# Films that contain gallium: ionisation energy, minimum direct gap and electron affinity

We calculate the ionisation energy, minimum direct gap and electron affinity of 14 films that contain gallium. We use PBE and run the calculations in Quantum ESPRESSO 7.5. The table below shows the results. PBEsol provides the relaxed structures. The calculations here start from them.

```
crystal,crystal structure,film,ionisation energy (eV),minimum direct gap (eV),electron affinity (eV)
GaAs(110),zinc blende,6.0 Å,4.971,0.915,4.751
GaP(110),zinc blende,15.4 Å,5.293,1.727,4.201
Al3Ga2AsP4(010),Cm,7.8 Å,5.523,1.524,4.275
GaAlSb2(11-20),R3m,13.0 Å,4.627,0.854,4.045
Ga3SbAsP(11-20),P3m1,8.1 Å,4.846,1.232,3.981
NbGaO4(100),I-4m2,7.6 Å,7.187,3.218,4.178
AlGaAsP(11-20),–,"8 Å, As at the surface",5.203,1.559,4.145
Ga3InO6(100),–,"12 Å, In at the surface",6.676,2.200,4.476
GaAlP2(11-20),–,"8 Å, P at the surface",5.574,1.696,4.279
GaAlN2(110),P4/mmm,4.1 Å,4.385,2.064,3.248
AlGaInAs3(100),Imm2,8.2 Å,4.963,1.138,4.007
Ga3AlN4(010),Cm,7.9 Å,5.753,1.983,3.769
Sc4Ga3Bi2N9(10-10),–,"8 Å, Bi at the surface",4.154,0.448,3.999
GaPO4(100),I-4,9.9 Å,8.482,3.336,5.149
```

The ionisation energy and the minimum direct gap tend to rise together. A higher ionisation energy usually goes with a larger minimum direct gap. An exception is Al3Ga2AsP4(010) against GaAlN2(110). Its ionisation energy is higher (5.523 eV against 4.385 eV), yet its minimum direct gap is smaller (1.524 eV against 2.064 eV).